# On the effective electron mass and formation energy of crystals that contain hafnium

For 10 crystals that contain hafnium, the effective electron mass and formation energy were calculated with PBEsol, using ABINIT. The results are collected in the following table.

| crystal | structure | electron mass (mₑ) | formation energy (eV/atom) |
|---|---|---|---|
| HfO2 | P2_1/c | 1.3 | -3.63 |
| CsRbHfF6 | P3m1 | 0.5 | -3.51 |
| HfTiO4 | I4_1md | 1.2 | -3.34 |
| HfTi3O8 | C222 | 0.7 | -3.25 |
| Hf2SiSnO8 | I-4m2 | 0.6 | -2.80 |
| RbHf2InO6 | P4/mmm | 0.4 | -2.57 |
| HfTiSn2O8 | C2/m | 0.5 | -2.51 |
| HfSiGeSnO8 | Imm2 | 0.3 | -2.35 |
| Zr5HfN8 | R-3m | 0.2 | -1.69 |
| HfSiC2 | P6_3mc | 0.5 | -0.02 |

Of all the crystals listed, HfSiC2 had the highest formation energy and HfO2 the lowest. In most cases, a crystal with a larger effective electron mass than another had a lower formation energy. An exception was found in HfTi3O8 and CsRbHfF6. Although the effective electron mass was larger for HfTi3O8 (0.7 mₑ) than for CsRbHfF6 (0.5 mₑ), the formation energy of HfTi3O8 was higher: -3.25 eV/atom against -3.51 eV/atom. For the 3 crystals that contain silicon, the mean formation energy was -1.72 eV/atom. For the rest of the table it was -2.93 eV/atom.